Worked example with crystals of space group R-3m: elastic constant C13 and mean nearest-neighbour distance

The table below lists the elastic constant C13 and mean nearest-neighbour distance of 16 crystals of space group R-3m, all calculated with PET-OMat-S+D3(BJ) in UPET.

```
crystal      C13 (GPa)  mean nearest-neighbour distance (Å)
Ti3Si3N8           161                                 1.91
BaTa2Nb2O11         51                                 1.94
ZrGe5N8             95                                 1.95
Hf3Si3N8           151                                 1.97
Zr3Si3N8           148                                 1.98
TaVO4              197                                 2.08
Mg3ZnO4             84                                 2.11
MgSnN2              55                                 2.23
GaP                 31                                 2.29
Y2Sc3N5             87                                 2.30
YInN2               87                                 2.38
MgCl2                9                                 2.50
As2Te2S             22                                 2.75
PbBi6S10            24                                 2.80
SrMgSe2             35                                 2.85
MnBi2Te2Se2         25                                 2.87
```

Among these crystals, TaVO4 has the highest elastic constant C13 (197 GPa). The lowest value, 9 GPa, is found for MgCl2. Next, compare elastic constant C13 and mean nearest-neighbour distance. In this table, a higher elastic constant C13 usually goes along with a smaller mean nearest-neighbour distance. Exceptions do occur, such as TaVO4 compared with BaTa2Nb2O11. With 197 GPa against 51 GPa, TaVO4 has the higher elastic constant C13, but its mean nearest-neighbour distance (2.08 Å) is larger than that of BaTa2Nb2O11 (1.94 Å). Another counterexample comes from SrMgSe2 and MgCl2. If you look at the elastic constant C13, SrMgSe2 has the higher value (35 GPa against 9 GPa). Now look at the mean nearest-neighbour distance. Here SrMgSe2 has 2.85 Å and MgCl2 has 2.50 Å, so the mean nearest-neighbour distance of SrMgSe2 is larger than that of MgCl2. Here is a series in which only one element moves down its group: Ti3Si3N8 161 GPa, Zr3Si3N8 148 GPa, Hf3Si3N8 151 GPa. The elastic constant C13 neither rises nor falls all the way through. If we average separately, the 3 crystals that contain silicon reach a mean elastic constant C13 of 153 GPa, and the rest reach 62 GPa.